# Cadmium-doped crystals and their change in volume per atom and distance to the site's neighbours

Listed here are 8 cadmium-doped crystals with their change in volume per atom and distance to the site's neighbours. All values were calculated with r2SCAN in the unnamed plane-wave code.

| crystal | crystal structure | defect | change in volume (%) | mean distance to neighbours (Å) |
|---|---|---|---|---|
| Al2O3 | C2/m | Cd-doped, cell of 40 atoms | 3.16 | 2.056 |
| MoP2 | Cmc2_1 | Cd-doped, cell of 36 atoms | 2.22 | 2.663 |
| ThIr | Cmcm | Cd-doped, cell of 24 atoms | 1.95 | 3.132 |
| ZnAlGaSe4 | I-4 | Cd-doped, cell of 35 atoms | 0.66 | 2.618 |
| Ag | fcc | Cd-doped, cell of 27 atoms | 0.49 | 2.917 |
| ScAl | R-3m | Cd-doped, +4.5% biaxial strain in the (111) plane, cell of 32 atoms | 0.31 | 3.017 |
| CuInS2 | P-4m2 | Cd-doped, cell of 32 atoms | −0.03 | 2.524 |
| InPt7 | Fm-3m | Cd-doped, cell of 64 atoms | −0.10 | 2.816 |

Among these crystals, the largest distance to the site's neighbours belongs to Cd-doped ThIr, at 3.132 Å, and the smallest to Cd-doped Al2O3, at 2.056 Å. In this set of crystals, the distance to the site's neighbours does not follow the change in volume per atom in any clear way.